Results for crystals that contain oxygen: effective electron mass, formation energy, volume per atom and band gap

The following 10 crystals that contain oxygen were calculated with PBEsol in VASP 6.6.1, and the table gives their effective electron mass, formation energy, volume per atom and band gap.

| crystal | electron mass (mₑ) | formation energy (eV/atom) | volume per atom (Å³) | band gap (eV) |
|---|---|---|---|---|
| ScIn3Cu4O8 (C2/m) | 0.533 | −1.4887 | 13.44 | 0.717 |
| LiTa2CuO6 (R32) | 0.609 | −2.4311 | 10.78 | 0.918 |
| Cd2Sn3O8 (C2/m) | 0.209 | −1.5490 | 13.70 | 1.149 |
| BiSbO4 (P2_1/c) | 0.500 | −1.3600 | 14.76 | 1.438 |
| VGaO4 (P2/c) | 1.505 | −2.1794 | 9.64 | 1.500 |
| SrMgHfTiO6 (Pmmm) | 0.426 | −3.0082 | 12.43 | 2.099 |
| BaTeO4 (I4_1/a) | 0.486 | −1.8167 | 16.65 | 2.543 |
| Na5Li3O4 (P-43m) | 0.404 | −1.3700 | 12.08 | 2.681 |
| MgZnSiGeO6 (Cc) | 0.383 | −2.2773 | 11.16 | 3.159 |
| K2PO3F (Pnma) | 0.525 | −2.4758 | 16.22 | 4.574 |

Of the crystals listed, BaTeO4 has the largest volume per atom, at 16.65 Å³, and VGaO4 the smallest, at 9.64 Å³. The volume per atom and the effective electron mass show no consistent trend with respect to each other here.

As usual for PBEsol, the calculated band gaps are expected to be smaller than measured values.